# Crystals of space group P6_3mc: mean nearest-neighbour distance, formation energy and density

Calculated with r2SCAN in the unnamed code, the mean nearest-neighbour distance, formation energy and density of 9 crystals of space group P6_3mc are collected in the table below. From the formula alone follows the mean atomic mass, which is therefore not a calculated quantity.

| crystal | mean nearest-neighbour distance (Å) | mean atomic mass (u) | formation energy (eV/atom) | density (g/cm³) |
|---|---|---|---|---|
| TaC | 2.081 | 96.48 | −0.22 | 11.5 |
| NaHgP | 2.641 | 84.85 | −0.26 | 5.5 |
| ZrNiGe | 2.501 | 74.18 | −0.83 | 7.8 |
| LiLaGe | 2.825 | 72.83 | −0.78 | 5.1 |
| MnInCu4 | 2.560 | 70.66 | −0.07 | 8.5 |
| SrPbO3 | 2.229 | 68.56 | −1.65 | 6.1 |
| WSiC2 | 1.931 | 58.99 | 0.24 | 8.4 |
| Si2GeC | 2.042 | 35.20 | 0.35 | 3.8 |
| SiGeO4 | 1.621 | 27.45 | −2.30 | 2.4 |

- Where the mean nearest-neighbour distance is larger, the mean atomic mass is usually higher too.
- An exception is LiLaGe against TaC: LiLaGe has the larger mean nearest-neighbour distance of the two (2.825 Å against 2.081 Å), yet its mean atomic mass of 72.83 u is lower than that of TaC (96.48 u).
- The largest mean nearest-neighbour distance in the table belongs to LiLaGe (2.825 Å), the smallest to SiGeO4 (1.621 Å).
- Nearly equal in mean nearest-neighbour distance, at 2.081 Å and 2.042 Å, TaC and Si2GeC still differ clearly in mean atomic mass, at 96.48 u and 35.20 u.